The table that follows gathers 16 point defects in crystals that contain silicon together with their distance to the site's neighbours, density of states near the Fermi level and change in volume per atom. The values are not measured but calculated, with PBEsol as implemented in GPAW.

| crystal | crystal structure | defect | mean distance to neighbours (Å) | DOS within 0.4 eV of the Fermi level (states/eV per atom) | change in volume (%) |
|---|---|---|---|---|---|
| Si4Ge3Sn | P3m1 | Sb-doped, cell of 32 atoms | 2.6145 | 0.13 | 2.03 |
| SiGeSn | P3m1 | Ga-doped, cell of 24 atoms | 2.5257 | 0.13 | -0.18 |
| Si3Ge4C | P3m1 | Ga-doped, cell of 32 atoms | 2.3452 | 0.14 | 0.00 |
| Si3Ge2C | P3m1 | 12.5% P | 2.2913 | 0.19 | -1.76 |
| PtSi | Pnma | 25% Ga | 2.6385 | 0.22 | 1.00 |
| TaWSi3Ge | Amm2 | Sb-doped, cell of 36 atoms | 2.7616 | 0.27 | 1.66 |
| WSiGe | P4/mmm | 12.5% Zn | 2.6651 | 0.27 | 0.42 |
| TaSiC2 | P3m1 | 16.7% V | 1.9556 | 0.32 | -1.88 |
| BaPtSi3 | I4mm | Cs-doped, cell of 25 atoms | 3.3774 | 0.33 | 0.76 |
| NiSi2 | I4/mmm | 25% Au, −0.75% biaxial strain in the (001) plane | 2.5280 | 0.35 | 8.05 |
| Si | I4_1/amd | Pb-doped, cell of 32 atoms | 2.8532 | 0.35 | 3.90 |
| Si7Ge | R-3m | 25% As, +0.8% biaxial strain in the (0001) plane | 2.5756 | 0.45 | 0.19 |
| Ti4AlSi3 | I4/mmm | 25% Ta | 2.7548 | 0.57 | 2.16 |
| Ti3PtSi4 | Pm | 25% Al | 2.6492 | 0.57 | 2.32 |
| Ti3V2Si3 | P6_3/mcm | Cr-doped, cell of 32 atoms | 2.4880 | 0.70 | -0.64 |
| YFe2Si2 | I4/mmm | Cu-doped, cell of 25 atoms | 2.3434 | 0.79 | 0.35 |

The largest change in volume per atom in the table belongs to NiSi2 with 25% Au and the smallest to TaSiC2 with 16.7% V. A larger change in volume per atom goes, in most cases, with a larger distance to the site's neighbours. Consider NiSi2 with 25% Au and Cs-doped BaPtSi3. The change in volume per atom is 8.05 % for NiSi2 with 25% Au and 0.76 % for Cs-doped BaPtSi3, so NiSi2 with 25% Au has the larger change in volume per atom. Its distance to the site's neighbours, however, is smaller: 2.5280 Å, as against 3.3774 Å. Among the crystals that contain carbon, of which there are 3, the change in volume per atom averages -1.21 %, while among the rest it averages 1.69 %.